## Calculated ionisation energy, electron affinity and band gap of films with (110) faces

Each row of the table belongs to one of 6 films with (110) faces and gives ionisation energy, electron affinity and band gap, calculated with PBEsol+D3(BJ) in PySCF. All structures come from an earlier relaxation with PBEsol, a different method.

\begin{tabular}{lrrrrr}
\hline
crystal & crystal structure & film & ionisation energy (eV) & electron affinity (eV) & band gap (eV) \\
\hline
CsCl(110) & rock salt & 7.3 Å & 5.19 & 1.3 & 3.9 \\
InP(110) & zinc blende & 12.5 Å & 5.20 & 4.1 & 1.1 \\
CdSe(110) & zinc blende & 4.3 Å & 5.76 & 3.8 & 1.9 \\
AlP(110) & zinc blende & 7.7 Å & 6.00 & 4.7 & 1.3 \\
InAgS2(110) & I-42d & 4.1 Å & 6.14 & 4.2 & 2.0 \\
GeS2(110) & I-42d & 9.8 Å & 6.32 & 4.4 & 1.9 \\
\hline
\end{tabular}

Of the crystals in the table, GeS2(110) has the highest ionisation energy, 6.32 eV, and CsCl(110) the lowest ionisation energy, 5.19 eV. In most cases, the electron affinity is larger where the ionisation energy is higher. Compare CdSe(110) with InP(110): CdSe(110) has the higher ionisation energy, 5.76 eV against 5.20 eV, and still its electron affinity (3.8 eV) is smaller than that of InP(110) (4.1 eV).